# Band gaps for crystals of three elements

The table below gives the band gaps of 8 crystals of three elements, which I calculated with LDA+SOC in the unnamed code. Unlike the other columns, the mean atomic mass is fixed by the formula.

| crystal | structure | band gap (eV) | mean atomic mass (u) |
|---|---|---|---|
| CsPbI3 | cubic perovskite | 0.03 | 144 |
| CsPbBr3 | cubic perovskite | 0.18 | 116 |
| CsPbCl3 | cubic perovskite | 0.52 | 89 |
| BaSnO3 | cubic perovskite | 0.83 | 61 |
| LiInTe2 | chalcopyrite | 1.14 | 94 |
| BaZrO3 | cubic perovskite | 3.10 | 55 |
| TlCdF3 | cubic perovskite | 3.42 | 75 |
| RbZnF3 | cubic perovskite | 3.60 | 42 |

On the whole, the mean atomic mass falls as the band gap rises, though not for every pair. The tendency does not hold for LiInTe2 and CsPbCl3. Although LiInTe2 has the larger band gap, 1.14 eV compared with 0.52 eV, its mean atomic mass of 94 u is higher than the 89 u of CsPbCl3. Taking only the 3 crystals that contain lead, the mean band gap is 0.24 eV, compared with 2.42 eV for all other entries. At the top end of band gap is RbZnF3 with 3.60 eV. At the bottom end is CsPbI3 with 0.03 eV. Down the group, the band gap drops steadily: CsPbCl3 0.52 eV, CsPbBr3 0.18 eV, CsPbI3 0.03 eV.